For 9 crystals that contain oxygen, we calculated the band gap, effective electron mass and refractive index at 589 nm. The calculations used HSE06 and were carried out in VASP.

| crystal | structure | band gap (eV) | electron mass (mₑ) | refractive index at 589 nm |
|---|---|---|---|---|
| SrTiO3 | cubic perovskite | 3.326 | 0.566 | 2.2 |
| BaO | NiAs type | 3.834 | 0.548 | 2.0 |
| KNbO3 | R3m | 3.900 | 0.819 | 2.1 |
| TeO2 | P4_12_12 | 4.168 | 0.937 | 2.2 |
| LaYAl2O6 | P4/mmm | 4.621 | 0.455 | 2.0 |
| Ta2O5 | C2/m | 4.726 | 0.721 | 1.8 |
| LaAlO3 | cubic perovskite | 4.896 | 0.449 | 2.0 |
| SiO2 | P3_221 | 7.709 | 0.506 | 1.5 |
| BeO | P4_2/mnm | 9.200 | 0.573 | 1.6 |

There is a clear tendency here. The band gap is usually smaller when the refractive index at 589 nm is higher. Compare TeO2 with BaO. The refractive index at 589 nm is 2.2 for TeO2 and 2.0 for BaO. The band gap is 4.168 eV for TeO2 and 3.834 eV for BaO. So TeO2 has the higher refractive index at 589 nm but the larger band gap.